Films with (11-20) faces: mean nearest-neighbour distance, band gap, surface energy and work function

For 10 films with (11-20) faces, mean nearest-neighbour distance, band gap, surface energy and work function were calculated with PBE in VASP and are tabulated below.

| crystal | crystal structure | film | mean nearest-neighbour distance (Å) | band gap (eV) | surface energy (J/m²) | work function (eV) |
|---|---|---|---|---|---|---|
| Pt(11-20) | hcp | 9.7 Å | 2.6374 | 0.000 | 1.7 | 5.24 |
| FeNi(11-20) | R-3m | 5.0 Å | 2.4304 | 0.000 | 2.2 | 4.28 |
| Sc2TaNbN4(11-20) | P-6m2 | 7.7 Å | 2.1034 | 0.000 | 2.8 | 3.42 |
| TaC(11-20) | WC type | 10.7 Å | 2.1867 | 0.000 | 2.5 | 4.07 |
| YbTlSeS(11-20) | R3m | 4.2 Å | 2.7132 | 0.000 | 0.4 | 4.84 |
| Ti2CN(11-20) | R-3m | 6.1 Å | 2.0087 | 0.000 | 3.1 | 3.68 |
| PdPtTe2(11-20) | R3m | 6.0 Å | 2.6167 | 0.000 | 0.4 | 4.83 |
| In2SbAs(11-20) | R-3m | 6.2 Å | 2.8262 | 0.000 | 0.5 | 4.09 |
| Co2Pd(11-20) | CdI2 type | 6.6 Å | 2.4207 | 0.000 | 1.8 | 4.53 |
| ScNb(11-20) | WC type | 6.1 Å | 2.7972 | 0.000 | 1.3 | 3.15 |

Surface energy and mean nearest-neighbour distance tend to move in opposite directions across the table. Compared with PdPtTe2(11-20), ScNb(11-20) has a higher surface energy, 1.3 J/m² against 0.4 J/m², but a larger mean nearest-neighbour distance, 2.7972 Å against 2.6167 Å.